## A table of films with (110) faces: work function, density of states near the Fermi level, surface energy and mean nearest-neighbour distance

Here are 13 films with (110) faces, each with its work function, density of states near the Fermi level, surface energy and mean nearest-neighbour distance as calculated using r2SCAN in the unnamed plane-wave code.

```json
[
  {"crystal": "Hf2TiC3(110)", "crystal structure": "I4/mmm", "film": "9.0 Å", "work function (eV)": 4.09, "DOS within 0.2 eV of the Fermi level (states/eV per atom)": 0.14, "surface energy (J/m²)": 1.8, "mean nearest-neighbour distance (Å)": 2.20},
  {"crystal": "MoB4(110)", "crystal structure": "Immm", "film": "10.1 Å", "work function (eV)": 5.10, "DOS within 0.2 eV of the Fermi level (states/eV per atom)": 0.23, "surface energy (J/m²)": 2.1, "mean nearest-neighbour distance (Å)": 1.83},
  {"crystal": "WO2(110)", "crystal structure": "P4_2/mnm", "film": "14.0 Å", "work function (eV)": 5.28, "DOS within 0.2 eV of the Fermi level (states/eV per atom)": 0.34, "surface energy (J/m²)": 1.8, "mean nearest-neighbour distance (Å)": 1.95},
  {"crystal": "VO2(110)", "crystal structure": "P4_2/mnm", "film": "9.6 Å", "work function (eV)": 5.73, "DOS within 0.2 eV of the Fermi level (states/eV per atom)": 0.36, "surface energy (J/m²)": 0.6, "mean nearest-neighbour distance (Å)": 1.85},
  {"crystal": "In(110)", "crystal structure": "I4/mmm", "film": "14.6 Å", "work function (eV)": 4.03, "DOS within 0.2 eV of the Fermi level (states/eV per atom)": 0.37, "surface energy (J/m²)": 0.4, "mean nearest-neighbour distance (Å)": 3.25},
  {"crystal": "Li(110)", "crystal structure": "fcc", "film": "9.2 Å", "work function (eV)": 3.05, "DOS within 0.2 eV of the Fermi level (states/eV per atom)": 0.53, "surface energy (J/m²)": 0.5, "mean nearest-neighbour distance (Å)": 3.07},
  {"crystal": "AlCo(110)", "crystal structure": "CsCl type", "film": "10.0 Å", "work function (eV)": 4.94, "DOS within 0.2 eV of the Fermi level (states/eV per atom)": 0.54, "surface energy (J/m²)": 2.5, "mean nearest-neighbour distance (Å)": 2.41},
  {"crystal": "IrO2(110)", "crystal structure": "I4_1/amd", "film": "8.2 Å", "work function (eV)": 6.32, "DOS within 0.2 eV of the Fermi level (states/eV per atom)": 0.58, "surface energy (J/m²)": 1.8, "mean nearest-neighbour distance (Å)": 1.92},
  {"crystal": "Mo(110)", "crystal structure": "bcc", "film": "15.5 Å", "work function (eV)": 4.57, "DOS within 0.2 eV of the Fermi level (states/eV per atom)": 0.69, "surface energy (J/m²)": 3.0, "mean nearest-neighbour distance (Å)": 2.68},
  {"crystal": "TiCo2Hg(110)", "crystal structure": "Heusler", "film": "4.3 Å", "work function (eV)": 4.38, "DOS within 0.2 eV of the Fermi level (states/eV per atom)": 0.93, "surface energy (J/m²)": 1.6, "mean nearest-neighbour distance (Å)": 2.29},
  {"crystal": "Ra(110)", "crystal structure": "bcc", "film": "14.3 Å", "work function (eV)": 2.31, "DOS within 0.2 eV of the Fermi level (states/eV per atom)": 1.06, "surface energy (J/m²)": 0.3, "mean nearest-neighbour distance (Å)": 4.51},
  {"crystal": "Sc6As2S(110)", "crystal structure": "C2/m", "film": "7.0 Å", "work function (eV)": 3.45, "DOS within 0.2 eV of the Fermi level (states/eV per atom)": 1.35, "surface energy (J/m²)": 1.5, "mean nearest-neighbour distance (Å)": 2.62},
  {"crystal": "Ru(110)", "crystal structure": "fcc", "film": "4.0 Å", "work function (eV)": 4.36, "DOS within 0.2 eV of the Fermi level (states/eV per atom)": 1.48, "surface energy (J/m²)": 3.0, "mean nearest-neighbour distance (Å)": 2.49}
]
```

- For work function, IrO2(110) sits at the upper end of the table with 6.32 eV and Ra(110) at the lower end with 2.31 eV.
- On the whole, crystals with a larger mean nearest-neighbour distance have a smaller work function, though the rule is not strict.
- The trend is not without exceptions. The mean nearest-neighbour distance of Mo(110) is larger than that of Hf2TiC3(110), 2.68 Å compared with 2.20 Å, but the work function of Mo(110) is larger: 4.57 eV against 4.09 eV.
- A further exception comes from IrO2(110) and MoB4(110). The mean nearest-neighbour distance of IrO2(110) is larger, 1.92 Å compared with 1.83 Å, but its work function of 6.32 eV is larger than the 5.10 eV found for MoB4(110).
- Averaged over the 3 crystals that contain oxygen, the work function is 5.78 eV. For the others, it is 4.03 eV.